**Crystals of four elements: band gap, effective electron mass and effective hole mass**

This entry holds the band gap, effective electron mass and effective hole mass of 10 crystals of four elements, as calculated with PBE+D3 in CP2K. Before these calculations, all structures were relaxed with PBEsol. The mean atomic mass is not a calculated result. It follows directly from the formula.

```
crystal              band gap (eV)  mean atomic mass (u)  electron mass (mₑ)  hole mass (mₑ)
AlInCdO4 (R3m)                 1.1                  45.5               0.227           2.574
LaAl2BiO6 (R3)                 3.0                  49.8               0.340           2.043
AlGaIn2O6 (P-6m2)              1.9                  42.2               0.236           1.841
La4AlGa3O12 (R-3)              4.2                  49.2               0.542           1.708
AlGaIn2S6 (R3)                 0.9                  51.9               0.109           0.647
Mg2Zn2CdTe5 (Pm)               1.3                  93.0               0.112           0.302
Mg3Zn5Cd2Te10 (Pm)             1.3                  95.0               0.105           0.282
AlIn3Hg2Se8 (C2)               0.8                 100.3               0.101           0.214
CsLiPb2Br6 (P4/mmm)            1.4                 103.4               0.194           0.140
Zn2Cd3HgTe6 (P1)               0.6                 119.5               0.051           0.127
```

The largest effective hole mass in the table belongs to AlInCdO4 (2.574 mₑ), the smallest to Zn2Cd3HgTe6 (0.127 mₑ). Broadly, a larger effective hole mass comes with a lower mean atomic mass in this table, although the pattern is not strict. For AlInCdO4 and AlGaIn2O6 the order is different: AlInCdO4 has the larger effective hole mass (2.574 mₑ versus 1.841 mₑ), while its mean atomic mass (45.5 u) is higher than that of AlGaIn2O6 (42.2 u). The mean effective hole mass is 2.042 mₑ for the 4 crystals that contain oxygen and 0.285 mₑ for the rest.